### Point defects in crystals that contain silver: maximum gap near the Fermi level and maximum shift of a host atom

The table lists the maximum gap near the Fermi level and maximum shift of a host atom of 7 point defects in crystals that contain silver, calculated with GFN1-xTB in tblite.

```
crystal      crystal structure                                                                  defect  max. gap near the Fermi level (eV)  max. shift of a host atom (Å)
Ag2BrCl                   R-3m  Br vacancy, −1.5% biaxial strain in the (0001) plane, cell of 27 atoms                                1.33                           0.88
AgBr                 rock salt                                       Ag interstitial, cell of 33 atoms                                1.46                           0.33
Ag4Br3Cl                 Pm-3m                                            Br vacancy, cell of 31 atoms                                1.62                           0.98
AgCl                 rock salt                                            Cl vacancy, cell of 31 atoms                                1.65                           0.66
NaAg3Br2Cl2               P4mm                    Cl vacancy (next to 2 Ag and 4 Na), cell of 31 atoms                                1.70                           0.60
Cu3AgBr4                 P-42m     Ag vacancy, −2% biaxial strain in the (001) plane, cell of 31 atoms                                2.31                           0.17
CuAg3I4                  P-43m                                            Cu vacancy, cell of 31 atoms                                2.87                           0.04
```

On the whole, the maximum gap near the Fermi level is smaller where the maximum shift of a host atom is larger. Not all crystals follow this. The Cl vacancy in AgCl has a larger maximum shift of a host atom than the Ag interstitial in AgBr (0.66 Å against 0.33 Å) but a larger maximum gap near the Fermi level (1.65 eV against 1.46 eV). Crystals that contain chlorine (4 in the table) average 0.78 Å in maximum shift of a host atom, the rest 0.18 Å. At 0.98 Å, the maximum shift of a host atom of the Br vacancy in Ag4Br3Cl is the largest in the table. At 0.04 Å, that of the Cu vacancy in CuAg3I4 is the smallest.